None of the numbers in this table were measured. They are the effective electron mass and band gap of 12 crystals that contain hafnium, computed with RPBE in SIESTA. Before these calculations, each structure was relaxed with another method, PBE. One column is different in kind: the mean atomic mass is simply worked out from the formula of each crystal. One limitation applies throughout: calculations like these do not establish that each crystal can be made, and some are purely hypothetical.

```
crystal        structure  mean atomic mass (u)  electron mass (mₑ)  band gap (eV)
HfWO5             Pmn2_1                    63                0.76          0.901
Zr2HfSnPb4O12       I4mm                    75                0.34          2.338
HfTi2Sn3O9          P4mm                    52                1.11          0.946
HfAl2PbO6           Imm2                    54                1.16          3.071
BaHfAl2O6           Imm2                    47                1.66          3.938
Hf3N4              I-43d                    84                0.37          1.034
Zr2HfSiO8           Pmm2                    43                0.41          1.561
HfGeO4            I4_1/a                    53                0.72          4.123
HfSnPb2O6           P4mm                    81                0.36          2.508
HfTi2Ge3O9          P4mm                    42                1.26          1.505
Ba2SrHf3O9        P4/mmm                    69                0.48          3.619
ZrHfPb2O6           P4mm                    78                0.33          2.298
```

- The mean atomic mass and the effective electron mass are broadly linked in an inverse way, in that crystals with a higher mean atomic mass mostly show a smaller effective electron mass.
- Compare HfAl2PbO6 and Zr2HfSiO8: the mean atomic mass is higher for HfAl2PbO6 (54 u, against 43 u), while the effective electron mass is larger (1.16 mₑ, against 0.41 mₑ).
- Of all the crystals in the table, BaHfAl2O6 has the largest effective electron mass, at 1.66 mₑ, and ZrHfPb2O6 has the smallest, at 0.33 mₑ.
- If we separate the 3 crystals that contain zirconium from the rest, the mean effective electron mass comes to 0.36 mₑ for that group and 0.88 mₑ for the others.